Listed here are 16 crystals that contain aluminium with their Young's modulus and volume per atom. The values come from calculations with PET-MAD-S 1.6, run in UPET. The mean atomic mass is not a calculated result. It follows from the chemical formula.

| crystal | Young's modulus (GPa) | mean atomic mass (u) | volume per atom (Å³) |
|---|---|---|---|
| Al5BP2N4 (P3m1) | 234 | 22 | 12.09 |
| Al2InB3N6 (P31m) | 215 | 24 | 8.90 |
| Sc3AlIn2N6 (P3m1) | 141 | 40 | 14.10 |
| Al2BAs2P (I-4m2) | 142 | 41 | 19.00 |
| AlGa3P4 (P-4m2) | 121 | 45 | 20.30 |
| Al2Ga4SbP5 (Pm) | 107 | 51 | 21.66 |
| AlGaIn2S6 (R3) | 77 | 52 | 19.83 |
| VAlPb2O6 (Amm2) | 146 | 59 | 11.77 |
| ScAlIn4As2N4 (P3m1) | 81 | 61 | 18.03 |
| AlGaSbP (Pmm2) | 90 | 62 | 24.51 |
| Al4Cd2Se7S (R3m) | 76 | 66 | 22.41 |
| Al4RuOs (P2_1/c) | 255 | 67 | 13.92 |
| Al2Ga3SbAs4 (R3m) | 93 | 68 | 24.12 |
| Al5Ga3Sb4As4 (Pm) | 84 | 71 | 26.04 |
| Al2In3Sb3As2 (Imm2) | 66 | 91 | 29.84 |
| AlGaIn3Sb4As (Cm) | 63 | 100 | 31.04 |

The Young's modulus ranges from 63 GPa for AlGaIn3Sb4As to 255 GPa for Al4RuOs. In most cases, a crystal whose Young's modulus is higher has a smaller volume per atom.

Al2Ga4SbP5 runs against this tendency: its Young's modulus of 107 GPa is higher than that of ScAlIn4As2N4 (81 GPa), yet its volume per atom, 21.66 Å³, is larger than the 18.03 Å³ of ScAlIn4As2N4. Another exception is formed by Al2Ga3SbAs4 and AlGaIn2S6, since Al2Ga3SbAs4 combines the higher Young's modulus (93 GPa, versus 77 GPa for AlGaIn2S6) with a volume per atom that is larger (24.12 Å³, versus 19.83 Å³). The 3 crystals that contain boron have a mean Young's modulus of 197 GPa. The others average 108 GPa.